The following table holds calculated minimum direct gap, mean nearest-neighbour distance and density for 11 crystals of two elements. The calculations used vdW-DF2 and were run in SIESTA.

```
crystal     structure  minimum direct gap (eV)  mean nearest-neighbour distance (Å)  density (g/cm³)
CsCl        rock salt                     4.54                                 3.47              3.3
Hf8O13            R-3                     0.80                                 2.11              8.7
MgO       zinc blende                     3.48                                 2.02              2.6
NiO2            P-3m1                     0.85                                 1.93              4.7
NiO2            Fd-3m                     1.09                                 1.93              4.5
Al2O3            C2/m                     4.61                                 1.83              3.3
K2O      antifluorite                     2.08                                 2.82              2.3
ZnO       zinc blende                     0.86                                 2.04              5.2
RbCl        rock salt                     4.55                                 3.31              2.8
Zr8O13            R-3                     0.58                                 2.13              4.8
CaTe      zinc blende                     2.95                                 3.08              3.1
```

The highest density in the table belongs to Hf8O13, the lowest density to K2O. In most cases, where the density is higher, the minimum direct gap is smaller. Al2O3 and K2O depart from this pattern. The density is higher for Al2O3 (3.3 g/cm³) than for K2O (2.3 g/cm³), yet the minimum direct gap of Al2O3, at 4.61 eV, is larger than the 2.08 eV found for K2O.